## Computed volume per atom, density of states near the Fermi level and density of crystals of three elements

The volume per atom, density of states near the Fermi level and density shown here for 14 crystals of three elements were obtained by calculation, with AM05 as the method and SIESTA as the program. Unlike the other columns, the mean atomic mass needs no calculation beyond the chemical formula.

```
crystal,structure,volume per atom (Å³),DOS within 0.2 eV of the Fermi level (states/eV per atom),mean atomic mass (u),density (g/cm³)
V4Ge5Sn,I-4,17.9,0.917,69,6.35
WSiGe,I4mm,14.2,0.163,95,11.11
Zr2CN,P4/mmm,12.3,0.249,52,7.04
BaWO3,cubic perovskite,13.1,0.327,74,9.35
LaAl3Au,I4mm,20.5,0.257,83,6.76
TaNbN,P3m1,13.3,0.385,96,11.99
TaMoN2,P-6m2,10.2,0.506,76,12.40
NbMoN2,P-6m2,10.2,0.428,54,8.84
TiNb3N4,R-3m,10.2,0.445,48,7.75
Ti3NiS6,R-3,16.2,0.355,39,4.04
Ba4BiSb,I4mm,42.4,0.517,147,5.74
VMoN2,P6_3/mmc,9.1,0.294,44,8.01
VCrP8,C2,14.9,0.297,35,3.90
CaAl2Ge2,P-3m1,21.3,0.117,48,3.74
```

The largest volume per atom in the table belongs to Ba4BiSb, at 42.4 Å³, and the smallest to VMoN2, at 9.1 Å³. As a rule, though not a strict one, the crystals with a higher density are those with a smaller volume per atom. WSiGe does not fit this tendency: its density is higher than that of TiNb3N4 (11.11 g/cm³ against 7.75 g/cm³), yet its volume per atom is larger (14.2 Å³ against 10.2 Å³). One might expect WSiGe to be less dense than TiNb3N4, given its larger volume per atom. Its atoms, however, are heavier on average (95 u compared with 48 u), and because density is mean atomic mass over volume per atom, that is enough to make WSiGe the denser crystal. Averaged over the 6 crystals that contain nitrogen, the volume per atom comes to 10.9 Å³. For the remaining crystals the mean is 20.1 Å³.